The table lists 8 elemental crystals with their density, volume per atom and maximum zone-centre phonon frequency without LO shift. All values were calculated with PW91 in SIESTA 5.4.2.

| crystal | structure | density (g/cm³) | volume per atom (Å³) | max. phonon at Γ, no LO shift (cm⁻¹) |
|---|---|---|---|---|
| Ru | hcp | 12.121 | 13.85 | 250.8 |
| Se | P3_121 | 4.730 | 27.72 | 209.7 |
| Ni | hcp | 8.941 | 10.90 | 304.8 |
| Rh | hcp | 12.042 | 14.19 | 247.0 |
| Mg | hcp | 1.764 | 22.89 | 277.0 |
| Pd | hcp | 11.502 | 15.36 | 214.3 |
| Y | hcp | 4.543 | 32.49 | 148.5 |
| Te | P3_121 | 6.062 | 34.96 | 129.8 |

On the whole, the volume per atom is smaller where the maximum zone-centre phonon frequency without LO shift is higher. This is a tendency, not a law. Compare Mg and Rh. The maximum zone-centre phonon frequency without LO shift of Mg is higher, at 277.0 cm⁻¹ against 247.0 cm⁻¹. Yet its volume per atom is larger: 22.89 Å³ against 14.19 Å³. The maximum zone-centre phonon frequency without LO shift reaches its maximum for Ni and its minimum for Te. The two values are 304.8 cm⁻¹ and 129.8 cm⁻¹.